Computed lattice parameter c and mean nearest-neighbour distance for crystals of the WC type

The lattice parameter c and mean nearest-neighbour distance in this table rest on calculations with r2SCAN in VASP and cover 9 crystals of the WC type.

| crystal | c (Å) | mean nearest-neighbour distance (Å) |
|---|---|---|
| YNb | 5.27 | 3.2216 |
| BP | 2.62 | 2.1817 |
| WC | 2.83 | 2.1972 |
| GaP | 3.15 | 2.5934 |
| TiTe | 3.64 | 2.7951 |
| NiCu | 4.11 | 2.4752 |
| AlP | 3.02 | 2.5501 |
| YTe | 4.04 | 3.1192 |
| InP | 3.40 | 2.7907 |

The lattice parameter c and the mean nearest-neighbour distance mostly rise together: a larger lattice parameter c usually comes with a larger mean nearest-neighbour distance. Compared with InP, NiCu has a larger lattice parameter c (4.11 Å against 3.40 Å) and still a mean nearest-neighbour distance that is smaller (2.4752 Å against 2.7907 Å). The mean nearest-neighbour distance climbs steadily along BP 2.1817 Å, AlP 2.5501 Å, GaP 2.5934 Å, InP 2.7907 Å, where a single element descends its group.